For 9 films that contain tellurium, the table gives the ionisation energy, band gap, surface energy and electron affinity that HSE06 calculations in the unnamed code yield.

```
crystal            crystal structure    film  ionisation energy (eV)  band gap (eV)  surface energy (J/m²)  electron affinity (eV)
Ag2SiTe3(010)                 Cmc2_1   3.8 Å                   5.652            2.0                    0.2                   3.609
HgZnTe2(110)                   I-42d   8.9 Å                   5.540            1.9                    0.2                   3.686
Mg2Cd3Te3Se2(010)                 Cm   4.5 Å                   6.271            3.2                    0.3                   3.117
ZnCd4Te4Se(100)                I-4m2   6.7 Å                   5.726            2.1                    0.3                   3.665
ZnInAsTe(11-20)                  R3m   4.3 Å                   5.674            2.4                    0.3                   3.257
ZnTe(11-20)                   P6_422  11.4 Å                   5.278            1.2                    0.3                   4.087
In2GeTe(110)                   I-42d   4.5 Å                   5.301            1.8                    0.3                   3.521
ZnBeTe2(110)                   I-42d   6.2 Å                   5.881            2.2                    0.4                   3.635
Ga2GeTe(110)                   I-42d   4.2 Å                   5.388            1.7                    0.4                   3.699
```

The ionisation energy and the band gap tend to rise together: a higher ionisation energy usually comes with a larger band gap. Compare ZnCd4Te4Se(100) with ZnInAsTe(11-20): the ionisation energy is 5.726 eV for ZnCd4Te4Se(100) and 5.674 eV for ZnInAsTe(11-20), while the band gap is 2.1 eV and 2.4 eV. So the crystal with the higher ionisation energy here has the smaller band gap. Of all entries, Mg2Cd3Te3Se2(010) has the largest band gap, at 3.2 eV, and ZnTe(11-20) the smallest band gap, at 1.2 eV.